Calculated band gaps of crystals that contain antimony

Calculations with PBEsol in FLEUR MaX-R8.1 provide the band gaps of 8 crystals that contain antimony, which are set out in the table below. The mean atomic mass listed in the table is not a result of the calculations but follows directly from the chemical formula.

```json
[
  {"crystal": "GaPt2Sb (Pmn2_1)", "mean atomic mass (u)": 145.41, "band gap (eV)": 0.0},
  {"crystal": "AlIn2Sb3 (I-4m2)", "mean atomic mass (u)": 103.65, "band gap (eV)": 0.2},
  {"crystal": "Al2GaInSb4 (Pmm2)", "mean atomic mass (u)": 90.69, "band gap (eV)": 0.4},
  {"crystal": "GaAlSb2 (R-3m)", "mean atomic mass (u)": 85.06, "band gap (eV)": 0.0},
  {"crystal": "Li2AuSb (F-43m)", "mean atomic mass (u)": 83.15, "band gap (eV)": 0.0},
  {"crystal": "AlIn4SbAs2P2 (C2)", "mean atomic mass (u)": 81.98, "band gap (eV)": 0.3},
  {"crystal": "Al3GaSb4 (P-4m2)", "mean atomic mass (u)": 79.71, "band gap (eV)": 0.8},
  {"crystal": "Mg4ZnSb (R-3m)", "mean atomic mass (u)": 47.39, "band gap (eV)": 0.0}
]
```

No clear relation between the band gap and the mean atomic mass emerges from these results. Taken as a group, the 5 crystals that contain aluminium show a mean band gap of 0.3 eV, compared with 0.0 eV for the others.